# Calculated maximum zone-centre phonon frequency without LO shift and minimum optical phonon frequency for crystals of four elements

The table below covers 12 crystals of four elements. The maximum zone-centre phonon frequency without LO shift and minimum optical phonon frequency in it were calculated with PBEsol, using the unnamed plane-wave code. Keep in mind that the mean atomic mass comes from the formula, not from the calculations.

```
crystal     structure  max. phonon at Γ, no LO shift (cm⁻¹)  mean atomic mass (u)  min. optical phonon at Γ (cm⁻¹)
CdPbTeS          Pmm2                                 123.2                119.82                            -89.6
ZrTaTe2Se2       P2/m                                 241.9                114.22                             81.9
AlIn4As3P2      I-4m2                                 351.3                 77.30                             44.7
NaScZn4As4       P2/m                                 232.1                 62.92                             60.4
Ba2HfTiO6      P4/mmm                                 708.5                 59.70                           -265.5
Zr2HfTiN4       I-4m2                                 554.1                 58.10                            150.9
Ba3HfTi2O9       Cmmm                                 754.9                 55.35                           -259.4
Ta2NbPO10        Pmm2                                 970.3                 46.13                           -531.3
SrSc2SnO6         R32                                 725.8                 39.22                           -184.4
YAl2InN4        I-4m2                                 666.6                 39.21                           -265.6
TiMoSiC3         P3m1                                 768.1                 34.66                             66.0
TiAlCN            R3m                                 734.8                 25.22                            148.8
```

There's a tendency here in the other direction. Where the maximum zone-centre phonon frequency without LO shift is higher, the mean atomic mass is usually lower. Not every crystal fits, though. Ba3HfTi2O9 has a maximum zone-centre phonon frequency without LO shift of 754.9 cm⁻¹ against 666.6 cm⁻¹ for YAl2InN4, but its mean atomic mass, at 55.35 u, is higher than the 39.21 u of YAl2InN4.

Take the 4 crystals that contain oxygen. Their mean maximum zone-centre phonon frequency without LO shift is 789.9 cm⁻¹. For the remaining crystals it's 459.0 cm⁻¹. Among these crystals, Ta2NbPO10 has the highest maximum zone-centre phonon frequency without LO shift, 970.3 cm⁻¹, while CdPbTeS has the lowest, 123.2 cm⁻¹.

If you see a minus sign in front of a phonon frequency here, read it as an imaginary frequency. That is the sign that this form of the structure is not stable. So a word of caution: whether every crystal here can be made is not something these calculations show, and a few are known only on paper.